## Table of surface energy and mean nearest-neighbour distance for films that contain gallium

This table covers 9 films that contain gallium. Its columns hold the surface energy and mean nearest-neighbour distance, which we obtain from PET-OMat-S calculations in UPET 0.3.1.

```json
[
  {"crystal": "GaIn2Sb3(11-20)", "crystal structure": "P3m1", "film": "9.0 Å", "surface energy (J/m²)": 0.351, "mean nearest-neighbour distance (Å)": 2.77},
  {"crystal": "AlGaIn3Sb5(11-20)", "crystal structure": "R3m", "film": "6.8 Å", "surface energy (J/m²)": 0.391, "mean nearest-neighbour distance (Å)": 2.78},
  {"crystal": "Ga3SbAs2(100)", "crystal structure": "Imm2", "film": "4.1 Å", "surface energy (J/m²)": 0.398, "mean nearest-neighbour distance (Å)": 2.47},
  {"crystal": "AlGa4SbAs4(100)", "crystal structure": "Imm2", "film": "8.3 Å", "surface energy (J/m²)": 0.535, "mean nearest-neighbour distance (Å)": 2.49},
  {"crystal": "GaIn3N4(010)", "crystal structure": "Cm", "film": "3.5 Å", "surface energy (J/m²)": 1.012, "mean nearest-neighbour distance (Å)": 1.97},
  {"crystal": "ZrGa3(100)", "crystal structure": "I4/mmm", "film": "3.9 Å", "surface energy (J/m²)": 1.322, "mean nearest-neighbour distance (Å)": 2.69},
  {"crystal": "Ga3Co(100)", "crystal structure": "P4_2/mnm", "film": "6.3 Å", "surface energy (J/m²)": 1.369, "mean nearest-neighbour distance (Å)": 2.42},
  {"crystal": "GaN(110)", "crystal structure": "zinc blende", "film": "11.1 Å", "surface energy (J/m²)": 1.737, "mean nearest-neighbour distance (Å)": 1.93},
  {"crystal": "Zr3Ga2(100)", "crystal structure": "P4/mbm", "film": "3.7 Å", "surface energy (J/m²)": 1.938, "mean nearest-neighbour distance (Å)": 2.84}
]
```

The surface energy ranges from 0.351 J/m² for GaIn2Sb3(11-20) to 1.938 J/m² for Zr3Ga2(100). Knowing the surface energy of a crystal in this table tells us little about its mean nearest-neighbour distance. On average, the surface energy is 0.419 J/m² for the 4 crystals that contain antimony and 1.476 J/m² for the others.